**Exercise: density of states near the Fermi level and volume per atom for crystals of space group P3m1**

The density of states near the Fermi level and volume per atom of 11 crystals of space group P3m1 were calculated with PBEsol. The program was VASP. The results are in the table. The mean atomic mass needs no calculation of the crystal. The formula is enough.

```
crystal      DOS within 0.2 eV of the Fermi level (states/eV per atom)  volume per atom (Å³)  mean atomic mass (u)
InTlBi2                                                            0.1                  39.1                 184.3
Al3CuPt4                                                           0.4                  14.5                 115.6
ZnInNiBi                                                           0.4                  19.9                 112.0
In5Ni2Ag2Bi                                                        0.5                  20.6                 111.6
Rh3Ru7                                                             1.0                  13.4                 101.6
Co3Rh3Ru2                                                          1.2                  12.5                  86.0
Mn2Fe3Co                                                           1.3                  10.0                  56.1
Cr3Al2WC2                                                          0.8                  11.4                  52.2
TiAlInP3                                                           0.5                  22.3                  47.1
BeCu3O4                                                            0.8                   9.7                  33.0
GaB2AsN2                                                           0.1                  10.3                  32.4
```

There is a trend. A higher mean atomic mass tends to go with a larger volume per atom. Compare Rh3Ru7 and TiAlInP3. The mean atomic mass is higher for Rh3Ru7, 101.6 u against 47.1 u. Still, the volume per atom of Rh3Ru7 is smaller, 13.4 Å³ against 22.3 Å³.